Mean nearest-neighbour distance and density in crystals of space group P-3m1 that contain silver

We use LAMMPS to calculate, with EAM, the mean nearest-neighbour distance and density of 9 crystals of space group P-3m1 that contain silver. The table collects the results. The column of mean atomic mass needs no calculation. We read it off the formula.

| crystal | mean nearest-neighbour distance (Å) | mean atomic mass (u) | density (g/cm³) |
|---|---|---|---|
| TiAg | 2.9174 | 77.9 | 7.32 |
| AgAu3 | 2.8701 | 174.7 | 17.13 |
| AlAg | 2.8572 | 67.4 | 6.57 |
| AgAu2 | 2.8514 | 167.3 | 16.46 |
| AgPt | 2.7512 | 151.5 | 15.92 |
| Al3Ag2 | 2.7008 | 59.3 | 5.10 |
| CoAg | 2.5849 | 83.4 | 9.71 |
| Cu2Ag | 2.5762 | 78.3 | 9.40 |
| NiCu2Ag | 2.5610 | 73.4 | 9.12 |

We find the highest density for AgAu3, at 17.13 g/cm³, and the lowest density for Al3Ag2, at 5.10 g/cm³. Crystals with a higher mean atomic mass mostly have a higher density as well. TiAg and NiCu2Ag break the tendency. The mean atomic mass is higher for TiAg (77.9 u, against 73.4 u), while the density is lower for TiAg (7.32 g/cm³, against 9.12 g/cm³). TiAg has heavier atoms, yet it is the less dense of the two. The reason is that its atoms take up more room, 17.7 Å³ against 13.4 Å³ for NiCu2Ag. Density is the mean atomic mass divided by the volume per atom, so the extra volume outweighs the extra mass.